Calculations with r2SCAN in the unnamed code provide the Debye temperature and phonon-limited resistivity at 300 K of the 20 crystals of space group P4/mmm gathered in the table below.

```
crystal	elastic Debye temperature (K)	resistivity from phonons at 300 K (μΩ cm)
HfNbGe2	323.18	58.0
TiTaGe2	339.90	44.9
TiTaRu2	374.92	36.7
ZrTiC2	799.24	25.9
TiAl2Rh	482.09	23.0
TiAlMo2	449.94	19.0
TiNbC2	871.95	18.5
TaAl2Rh	394.28	16.7
TiAl2Cu	569.47	16.5
HfTiCN	682.00	16.0
ZrHfN2	570.63	15.1
TiGa	470.32	15.1
TiTaW2	274.33	13.9
Ta2RuW	339.73	11.5
Al2NiRh	509.12	9.5
Al2NiRu	572.08	8.7
CaCuO2	572.62	6.5
Ru2SiGe	457.51	5.0
Al3Cu	520.59	3.8
ZnPt	299.91	3.2
```

No clear connection between the phonon-limited resistivity at 300 K and the Debye temperature can be made out in this table.